# Table of formation energy and maximum atomic spin moment for crystals of space group I4/mmm

The table lists formation energy and maximum atomic spin moment for 10 crystals of space group I4/mmm, calculated with PBE+U in VASP.

\begin{tabular}{lrr}
\hline
crystal & formation energy (eV/atom) & max. spin moment of an atom (μB) \\
\hline
GdAl8Au4Si & -0.502 & 6.9 \\
EuAl4Ga4Fe4 & -0.284 & 6.7 \\
Eu2GaOs5Si8 & -0.160 & 6.7 \\
MnFe6Ge2O9 & -1.119 & 4.3 \\
SrYFe2O5 & -2.592 & 4.1 \\
SrCr2Mo2O9 & -2.245 & 3.4 \\
K2NaCoF6 & -2.791 & 3.3 \\
Cs2KCoF6 & -2.789 & 3.3 \\
K2NaNi2F7 & -2.688 & 1.8 \\
Sr2Ca2V3O10 & -2.926 & 1.0 \\
\hline
\end{tabular}

A larger maximum atomic spin moment mostly goes with a higher formation energy in this set. An exception is GdAl8Au4Si: its maximum atomic spin moment is larger than that of Eu2GaOs5Si8 (6.9 μB against 6.7 μB), but its formation energy is lower (−0.502 eV/atom against −0.160 eV/atom). Averaged over the 3 crystals that contain fluorine, the formation energy is −2.756 eV/atom. Over the others it is −1.404 eV/atom. Of all entries, Eu2GaOs5Si8 has the highest formation energy, −0.160 eV/atom, and Sr2Ca2V3O10 the lowest formation energy, −2.926 eV/atom.